### Calculated transverse speed of sound and shear modulus for crystals of four elements

For 11 crystals of four elements, the table gives the transverse speed of sound and shear modulus as calculated with MACE-MPA-0. The calculations were run in MACE. The mean atomic mass is given by the formula alone, so it is not a calculated result.

```
crystal     structure  mean atomic mass (u)  transverse speed of sound (km/s)  shear modulus (GPa)
In4AuPdSb4       C222                124.97                             1.125                 10.2
Mn2AlGaPb2       P4mm                103.50                             1.556                 20.8
CdBiS2I          C2/m                102.48                             1.522                 13.9
TiZnCu2Te4       Aem2                 93.84                             1.445                 11.4
ErCoAuB2        I-4m2                 88.96                             2.564                 77.3
CuTeCN            R3m                 54.29                             1.758                 11.7
YScIn2N4         Imma                 52.44                             3.863                 99.6
K2TaSbO6       P4/mmm                 47.69                             4.253                109.7
Y2Fe3CoB4        C222                 44.75                             3.846                 89.5
TiMoCN             Pm                 42.46                             4.120                120.4
CaMgSn2O6          R3                 39.78                             3.477                 63.0
```

TiMoCN has the highest shear modulus in the table, 120.4 GPa, and In4AuPdSb4 the lowest, 10.2 GPa. As a rule, a higher transverse speed of sound goes with a higher shear modulus in this table, with some exceptions. Compare CuTeCN and Mn2AlGaPb2: the transverse speed of sound is higher for CuTeCN (1.758 km/s, against 1.556 km/s), but the shear modulus is lower (11.7 GPa, against 20.8 GPa).

Calculations of this kind don't show whether all of these crystals can be made, and some of them exist only on paper.